### Crystals of space group C2/m that contain oxygen, with calculated transverse speed of sound, formation energy and shear modulus

Each row of the table is one of 10 crystals of space group C2/m that contain oxygen, and the columns give its transverse speed of sound, formation energy and shear modulus. The numbers were calculated in MACE 0.3.16 with MACE-MPA-0.

| crystal | transverse speed of sound (km/s) | formation energy (eV/atom) | shear modulus (GPa) |
|---|---|---|---|
| Cs2CuAgO2 | 1.1 | -0.9612 | 5 |
| ZnSnO2 | 1.9 | -1.1887 | 24 |
| Ru3PbO8 | 2.9 | -1.1013 | 63 |
| Mg6Si2SO | 2.3 | -0.6788 | 12 |
| ZrHf2TiO2 | 2.7 | -1.7697 | 70 |
| Mg4ZrSiO8 | 4.5 | -2.8986 | 74 |
| Mg8ZnCdO10 | 4.6 | -2.4968 | 92 |
| LuYO3 | 2.6 | -3.7033 | 51 |
| MgCd6O7 | 2.5 | -1.3661 | 47 |
| InCu7O4 | 1.2 | -0.5096 | 8 |

Mg8ZnCdO10 has the highest shear modulus in the table, at 92 GPa. The lowest shear modulus belongs to Cs2CuAgO2, at 5 GPa. As a rule, the transverse speed of sound is higher where the shear modulus is higher. This is a tendency, not a strict law. ZnSnO2 and Mg6Si2SO go against this tendency. ZnSnO2 has the higher shear modulus of the two (24 GPa against 12 GPa), yet its transverse speed of sound (1.9 km/s) is lower than that of Mg6Si2SO (2.3 km/s).